Calculated minimum direct gap and electron affinity for single layers that contain iodine

The following table gives calculated values of minimum direct gap and electron affinity for 8 single layers that contain iodine. All calculations used r2SCAN and were run in the unnamed code.

| crystal | minimum direct gap (eV) | electron affinity (eV) |
|---|---|---|
| ZnI2 | 3.402 | 3.04 |
| MgCdI4 | 3.014 | 3.87 |
| MgI2 | 4.500 | 2.36 |
| LaTe2I2 | 1.447 | 4.61 |
| ZrTe2I2 | 1.321 | 4.30 |
| YTe2I2 | 1.380 | 4.55 |
| ThTe2I2 | 1.787 | 3.95 |
| CdI2 | 3.255 | 3.43 |

Crystals with a larger minimum direct gap tend to have a smaller electron affinity. Compare LaTe2I2 and ZrTe2I2: the minimum direct gap is 1.447 eV for LaTe2I2 and 1.321 eV for ZrTe2I2, so LaTe2I2 has the larger minimum direct gap. Its electron affinity, however, is larger: 4.61 eV against 4.30 eV. The mean minimum direct gap is 1.484 eV over the 4 crystals that contain tellurium and 3.543 eV over the rest.